Calculated values of maximum atomic spin moment and maximum gap near the Fermi level are given below for 12 phosphorus vacancies. All calculations used PBEsol and were run in VASP.

```
crystal	crystal structure	defect	max. spin moment of an atom (μB)	max. gap near the Fermi level (eV)
Al2PN	R3m	P vacancy, cell of 27 atoms	0.099	0.30
AlB3P4	P-4m2	P vacancy (next to 2 B), cell of 31 atoms	0.067	0.45
VPO5	C2/m	P vacancy, cell of 27 atoms	0.513	0.63
CaLiP	P-62m	P vacancy (next to 3 Ca and 6 Li), cell of 26 atoms	0.034	0.70
ScInPN	R3m	P vacancy, cell of 27 atoms	0.250	0.75
Al2InP3	Imm2	P vacancy (next to 2 Al and 2 In), cell of 29 atoms	0.049	0.92
AgPS3	C2/m	P vacancy, cell of 29 atoms	0.146	0.94
Al4GaP5	Cm	P vacancy (site 2 of 5), cell of 29 atoms	0.146	1.00
GaAlP2	R3m	P vacancy (next to 3 Al and 1 Ga), cell of 27 atoms	0.185	1.07
Al2AsP	P-4m2	P vacancy, cell of 63 atoms	0.036	1.09
Ti3Ag2P6TeO24	R3	P vacancy (site 2 of 2), cell of 35 atoms	0.369	1.30
BPO4	I-4	P vacancy, cell of 29 atoms	0.194	5.86
```

The largest maximum atomic spin moment belongs to the P vacancy in VPO5 (0.513 μB) and the smallest to the P vacancy in CaLiP (0.034 μB). The maximum atomic spin moment and the maximum gap near the Fermi level do not appear to be related in any consistent way here. For the 3 entries that contain oxygen, the mean maximum atomic spin moment is 0.359 μB. The remaining entries have a mean of 0.112 μB.